### Calculated degree of spin polarisation near the Fermi level and maximum atomic spin moment of crystals of space group P2/m

Calculations with optB88-vdW, run in SIESTA, supplied the degree of spin polarisation near the Fermi level and maximum atomic spin moment of the 7 crystals of space group P2/m collected in the table below. The crystal structures used here had previously been brought to equilibrium with PBEsol. One column stands apart: the mean atomic mass is read off the formula, not obtained from the calculations.

```
crystal    degree of spin polarisation (%)  mean atomic mass (u)  max. spin moment of an atom (μB)
MnNiPd2O4                             18.2                    49                              2.56
CoPd2Pt                               57.9                   117                              1.98
FeCoPd2                               71.7                    82                              2.98
FeNi2                                 63.8                    58                              2.63
CoNiPd2O4                             47.0                    49                              0.58
CoNiPd2                               78.2                    83                              1.89
CrNiPd2O4                             59.3                    48                              2.42
```

The maximum atomic spin moment spans a range from 0.58 μB for CoNiPd2O4 up to 2.98 μB for FeCoPd2. No consistent relation between the maximum atomic spin moment and the degree of spin polarisation near the Fermi level emerges from these values. Averaged over the 4 crystals that contain cobalt, the maximum atomic spin moment comes to 1.86 μB. The remaining crystals average 2.54 μB.